### Band gaps for a set of crystals with the rock-salt structure that contain chlorine

For 6 crystals with the rock-salt structure that contain chlorine, the band gaps were calculated with PBE0@PBE using GPAW. The results are collected in the following table. All calculations start from geometries relaxed with PBEsol. The mean atomic mass listed in the table is not a calculated result. It follows directly from the chemical formula.

```
crystal  mean atomic mass (u)  band gap (eV)
AgCl                     71.7            3.1
CsCl                     84.2            7.0
RbCl                     60.5            7.1
NaCl                     29.2            7.3
KCl                      37.3            7.4
LiCl                     21.2            8.7
```

The band gap and the mean atomic mass tend to move in opposite directions: where the band gap is larger, the mean atomic mass is mostly lower. The tendency does not hold for CsCl and AgCl. Although the band gap of CsCl is larger (7.0 eV, compared with 3.1 eV), its mean atomic mass of 84.2 u is higher than the 71.7 u of AgCl.